## Table of surface energy and density of states near the Fermi level for films that contain carbon

The table lists the surface energy and density of states near the Fermi level of 12 films that contain carbon. All values were calculated with PBE in VASP 6.6.1.

| crystal | crystal structure | film | surface energy (J/m²) | DOS within 0.2 eV of the Fermi level (states/eV per atom) |
|---|---|---|---|---|
| HfTiC2(11-20) | R-3m | 4.8 Å | 3.6 | 0.48 |
| Ta3CN2(010) | Ama2 | 9.1 Å | 3.4 | 0.48 |
| TaNbC2(100) | C2/m | 6.3 Å | 3.1 | 0.40 |
| ZrTiCS(11-20) | R3m | 6.7 Å | 1.9 | 0.58 |
| Zr2HfCN2(010) | Imm2 | 4.6 Å | 1.6 | 0.50 |
| Ti2TaC3(010) | Immm | 6.6 Å | 1.6 | 0.22 |
| Hf5CN4(001) | I4/m | 6.8 Å | 1.5 | 0.29 |
| Hf2VC3(100) | C2/m | 20.3 Å | 1.5 | 0.35 |
| Ta4C5(001) | I4/m | 8.8 Å | 1.4 | 0.41 |
| TaNbWC3(010) | Imm2 | 4.4 Å | 1.4 | 0.49 |
| LaC2(110) | I4/mmm | 11.2 Å | 0.5 | 0.38 |
| Ba2ScAsC(11-20) | P-6m2 | 8.3 Å | 0.2 | 0.77 |

The lowest density of states near the Fermi level belongs to Ti2TaC3(010) (0.22 states/eV per atom). The highest belongs to Ba2ScAsC(11-20) (0.77 states/eV per atom). In this set, the surface energy does not follow the density of states near the Fermi level in any clear way.